**Films that contain gallium: calculated ionisation energy, minimum direct gap and electron affinity**

For each of 8 films that contain gallium, the workflow calculated the ionisation energy, minimum direct gap and electron affinity with HSE06, using VASP 6.6.1. The results are collected in the following table. A prior relaxation with PBEsol provided the crystal structures on which these calculations are based.

```
crystal           crystal structure                    film  ionisation energy (eV)  minimum direct gap (eV)  electron affinity (eV)
GaCuSe2(110)                  I-42d                   4.0 Å                   6.205                    2.848                   3.357
Al2GaAs3(100)                 I-4m2                   4.0 Å                   5.958                    2.612                   3.479
AlGaSbP(11-20)                 P3m1                   4.1 Å                   5.888                    2.380                   3.623
Ga2InAs2P(11-20)               P3m1                   4.0 Å                   5.733                    2.546                   3.340
GaAlAs2(11-20)                  R3m                  10.1 Å                   5.556                    1.860                   4.192
Al3GaSb3P(010)                   Cm                  10.6 Å                   5.311                    1.448                   4.215
Ga3Sb2As(100)                 I-4m2                   4.2 Å                   5.208                    1.461                   3.747
GaN(110)                          –  8 Å, Ga at the surface                   5.033                    0.463                   4.791
```

Comparing the columns shows that a smaller minimum direct gap mostly accompanies a larger electron affinity, even if the pattern has exceptions. Not every pair fits the tendency. The electron affinity of GaCuSe2(110) (3.357 eV) is larger than that of Ga2InAs2P(11-20) (3.340 eV), but the minimum direct gap of GaCuSe2(110), 2.848 eV, is larger than the 2.546 eV found for Ga2InAs2P(11-20). Of the crystals in the table, GaN(110) has the largest electron affinity, at 4.791 eV, and Ga2InAs2P(11-20) the smallest electron affinity, at 3.340 eV.